### Young's modulus, Debye temperature and volume per atom of crystals that contain cobalt

The Young's modulus, Debye temperature and volume per atom listed here for 13 crystals that contain cobalt are calculated values. We obtained them with SevenNet-l3i5 in SevenNet 0.13.0.

```
crystal       structure  Young's modulus (GPa)  elastic Debye temperature (K)  volume per atom (Å³)
CoNi2Pt12          I4/m                  192.5                            264                  14.8
FeCoPt6            P4mm                  235.7                            300                  14.6
Hf2CoNi3Si4        C222                  148.5                            352                  13.6
CoNiPt2            P2/m                  203.8                            308                  13.6
Co2Ni2RuSi10        R3m                   79.9                            334                  13.4
Al8Co3Ir5          Pmmm                  210.9                            383                  12.9
MnFe2Co5Pd4        Pmm2                  161.9                            358                  12.9
Co5Pd3               Pm                  146.4                            332                  12.8
CoCuPt             P3m1                  190.0                            322                  12.8
Al7Co5Pt2          P2/m                  150.1                            371                  12.5
Co2NiRu2            R3m                  199.1                            395                  12.4
Co3Ni7PdPt         Pmmm                  224.4                            417                  11.8
FeCo4Ni3          P-6m2                  196.5                            434                  10.9
```

The Debye temperature and the volume per atom mostly move in opposite directions: a higher Debye temperature usually comes with a smaller volume per atom. Hf2CoNi3Si4 and CoCuPt are an example where the tendency fails: the Debye temperature of Hf2CoNi3Si4 is higher (352 K against 322 K), and still its volume per atom, 13.6 Å³, is larger than the 12.8 Å³ found for CoCuPt. The highest Debye temperature here is that of FeCo4Ni3, 434 K, and the lowest is that of CoNi2Pt12, 264 K.